# Computed density of states near the Fermi level and Fermi velocity across crystals of two elements

Listed below are the density of states near the Fermi level and Fermi velocity of 12 crystals of two elements. The numbers come from calculations with WC as the method and ABINIT 10.8.3 as the code. Structural relaxation was not part of these runs. It had been done before, with PBE. The mean atomic mass is given for reference and is obtained from the formula alone.

```
crystal             DOS within 0.2 eV of the Fermi level (states/eV per atom)  mean Fermi velocity (×10⁵ m/s)  mean atomic mass (u)
ZrHf (CsCl type)                                                        1.838                            3.75                134.86
FeSi (zinc blende)                                                      1.610                            2.18                 41.97
CoSi (CsCl type)                                                        0.857                            2.51                 43.51
CoSi (rock salt)                                                        0.761                            4.25                 43.51
CoSi (zinc blende)                                                      0.518                            5.61                 43.51
AlSb (Pmmn)                                                             0.498                            7.21                 74.37
CoSi2 (I4/mmm)                                                          0.366                            5.73                 38.37
CoSi2 (fluorite)                                                        0.350                            7.38                 38.37
LiCd (Fd-3m)                                                            0.338                           10.09                 59.67
ZnNi (P4/mmm)                                                           0.313                            7.24                 62.04
LiIn (Fd-3m)                                                            0.206                            6.36                 60.88
LiAl (Fd-3m)                                                            0.178                            5.54                 16.96
```

As a rule, where the Fermi velocity is higher, the density of states near the Fermi level is lower. The Fermi velocity of AlSb is higher than that of LiAl, 7.21 ×10⁵ m/s compared with 5.54 ×10⁵ m/s, and still its density of states near the Fermi level is higher: 0.498 states/eV per atom for AlSb, 0.178 states/eV per atom for LiAl. A further exception is CoSi2 (fluorite): its Fermi velocity of 7.38 ×10⁵ m/s is higher than that of LiIn (6.36 ×10⁵ m/s), yet its density of states near the Fermi level of 0.350 states/eV per atom is higher than that of LiIn, which is 0.206 states/eV per atom. The 3 crystals that contain lithium have a mean Fermi velocity of 7.33 ×10⁵ m/s, the others one of 5.10 ×10⁵ m/s. No crystal here exceeds LiCd in Fermi velocity, which reaches 10.09 ×10⁵ m/s, and none falls below FeSi, which comes to 2.18 ×10⁵ m/s.